# Table of electron affinity, minimum direct gap and surface energy relative to the bulk and H2 for films that contain silicon

Below are calculated electron affinity, minimum direct gap and surface energy relative to the bulk and H2 for 10 films that contain silicon. Method: r2SCAN, program: VASP.

| crystal | crystal structure | film | electron affinity (eV) | minimum direct gap (eV) | surface energy against bulk and H2 (J/m²) |
|---|---|---|---|---|---|
| Si5C(100) | I-4m2 | 5.4 Å, H-capped | 3.75 | 0.52 | -0.28 |
| Si4GeSn(010) | Imm2 | 18.0 Å, H-capped | 3.62 | 0.60 | 0.15 |
| Si3Ge(010) | Pmc2_1 | 20.1 Å, H-capped | 3.69 | 0.77 | 0.23 |
| Si5Sn(010) | Imm2 | 11.9 Å, H-capped | 3.58 | 0.82 | 0.15 |
| SiGe5(010) | Imm2 | 18.2 Å, H-capped | 3.54 | 1.08 | 0.35 |
| SiGe2(100) | C2/m | 17.8 Å, H-capped | 3.42 | 1.09 | 0.26 |
| Si2Ge3Sn(100) | I-4m2 | 4.1 Å, H-capped | 3.13 | 1.66 | 0.26 |
| Si3Sn(110) | C2/m | 7.7 Å, H-capped | 3.25 | 2.56 | 0.26 |
| SiSn(11-20) | wurtzite | 4.2 Å, H-capped | 2.62 | 3.27 | 0.29 |
| SiC(11-20) | wurtzite | 6.2 Å, H-capped | 1.63 | 3.84 | 0.01 |

- Si5C(100) has the largest electron affinity in the table at 3.75 eV, and SiC(11-20) the smallest at 1.63 eV.
- On the whole, electron affinity goes down as minimum direct gap goes up: where the minimum direct gap is larger, the electron affinity tends to be smaller.
- This does not hold for Si3Ge(010) and Si4GeSn(010), though: the minimum direct gap of Si3Ge(010) is larger (0.77 eV compared with 0.60 eV), yet its electron affinity is larger than that of Si4GeSn(010) (3.69 eV compared with 3.62 eV).